The table contains 7 point defects in crystals that contain boron. For each crystal it shows the maximum atomic spin moment and gap between filled and empty levels, calculated with LAK in VASP 6.6.1. All structures had first been relaxed with r2SCAN. The properties were then calculated with another method.

```
crystal   crystal structure                                     defect  max. spin moment of an atom (μB)  gap between filled and empty levels (eV)
KNa2BN2              I4/mmm                 Pb-doped, cell of 30 atoms                             0.425                                      0.76
B6P                    R-3m                  S-doped, cell of 28 atoms                             0.368                                      0.63
NaMgBO3                C2/c                                   16.7% Ge                             0.344                                      1.76
AlBN2                  P3m1  N vacancy (next to 1 B), cell of 35 atoms                             0.308                                      1.46
BaTiB2O6                R-3                 Sb-doped, cell of 40 atoms                             0.295                                      0.41
B6P5N                    Cm  P vacancy (site 3 of 3), cell of 35 atoms                             0.259                                      0.00
BPO4                    I-4                                     20% Zn                             0.129                                      0.18
```

As a rule of thumb for this table, the larger the gap between filled and empty levels, the larger the maximum atomic spin moment. Not every pair of crystals follows it. Compare NaMgBO3 with 16.7% Ge and Pb-doped KNa2BN2. NaMgBO3 with 16.7% Ge has the larger gap between filled and empty levels, 1.76 eV against 0.76 eV. Its maximum atomic spin moment, however, is smaller: 0.344 μB against 0.425 μB. The gap between filled and empty levels is largest for NaMgBO3 with 16.7% Ge, at 1.76 eV, and smallest for the P vacancy in B6P5N, at 0.00 eV.